**Calculated lattice parameter a and density for crystals of space group P6/mmm that contain palladium**

The following table gives the lattice parameter a and density for 6 crystals of space group P6/mmm that contain palladium. These values come from MACE-MPA-0 calculations carried out in MACE 0.3.16.

```
crystal      a (Å)  density (g/cm³)
LaAl3Pd2    5.5869              6.3
CaZrPd6Si4  5.5088              7.3
SrPd5       5.4868              8.9
LaPd5       5.4231              9.7
ThPd2H2     4.6335             10.9
LaPd2       4.5523              8.6
```

Values of the density lie between 6.3 g/cm³, for LaAl3Pd2, and 10.9 g/cm³, for ThPd2H2. A larger lattice parameter a is, in most cases, accompanied by a lower density. Compared with LaPd2, LaPd5 has a larger lattice parameter a (5.4231 Å against 4.5523 Å) but a higher density (9.7 g/cm³ against 8.6 g/cm³), contrary to the trend.